## Mean nearest-neighbour distance and density of crystals of space group Pm

The mean nearest-neighbour distance and density of 13 crystals of space group Pm were calculated with PW91 in SIESTA and are gathered in the table that follows. Mean atomic masses are listed for reference. They follow from the formulas rather than from the calculations.

| crystal | mean nearest-neighbour distance (Å) | density (g/cm³) | mean atomic mass (u) |
|---|---|---|---|
| Mg3ZnO4 | 1.9997 | 3.389 | 25.3 |
| Mg3CdO4 | 2.0236 | 3.839 | 31.2 |
| ScAl2InN4 | 1.9635 | 4.310 | 33.7 |
| TiCrPC | 2.1325 | 5.056 | 35.7 |
| ZnHgSe2O8 | 1.7921 | 5.658 | 46.0 |
| Ga5In3N8 | 2.0137 | 6.209 | 50.3 |
| ZrTiSiGe | 2.6055 | 5.806 | 60.0 |
| Mo2SiGe3 | 2.5964 | 7.644 | 73.0 |
| Al2GaSb2As | 2.5906 | 4.346 | 73.7 |
| TaNbCN | 2.2415 | 11.023 | 75.0 |
| In3AsPN | 2.3960 | 5.389 | 77.4 |
| BeCd2HgSe4 | 2.4733 | 5.884 | 93.8 |
| Hf2Te3Se | 2.7996 | 7.212 | 136.5 |

There is a broad tendency for the mean atomic mass to follow the mean nearest-neighbour distance, so that a larger mean nearest-neighbour distance mostly comes with a higher mean atomic mass. Compare ZrTiSiGe with In3AsPN. The former has the larger mean nearest-neighbour distance, 2.6055 Å against 2.3960 Å, but its mean atomic mass is lower, 60.0 u against 77.4 u. The mean nearest-neighbour distance ranges from 1.7921 Å for ZnHgSe2O8 to 2.7996 Å for Hf2Te3Se.